The table lists the mean nearest-neighbour distance, Poisson's ratio and formation energy of 11 crystals of space group C2/m. All values were calculated with PET-MAD-S 1.6+D3(BJ) in UPET.

| crystal | mean nearest-neighbour distance (Å) | Poisson's ratio | formation energy (eV/atom) |
|---|---|---|---|
| K4AgAuP2 | 2.85 | 0.29 | -0.543 |
| Nb2Sn3S10 | 2.49 | 0.22 | -0.817 |
| TiSn4S10 | 2.52 | 0.25 | -0.783 |
| Y2Sc5N7 | 2.23 | 0.17 | -2.196 |
| Sb2Te2Se | 2.89 | 0.26 | -0.182 |
| Y2Sc2InN5 | 2.27 | 0.21 | -1.725 |
| Ga3Te2S | 2.46 | 0.23 | -0.533 |
| Ca3MgCl8 | 2.61 | 0.26 | -2.634 |
| MoTeSe | 2.59 | 0.20 | -0.519 |
| TiSn2S6 | 2.50 | 0.24 | -0.904 |
| CaMg3Cl8 | 2.53 | 0.25 | -2.348 |

The Poisson's ratio ranges from 0.17 for Y2Sc5N7 to 0.29 for K4AgAuP2. On the whole, the mean nearest-neighbour distance is larger in crystals whose Poisson's ratio is higher. The trend is not without exceptions. One exception is Ga3Te2S compared with MoTeSe: Ga3Te2S has the higher Poisson's ratio of the two (0.23 against 0.20), yet its mean nearest-neighbour distance is smaller (2.46 Å against 2.59 Å).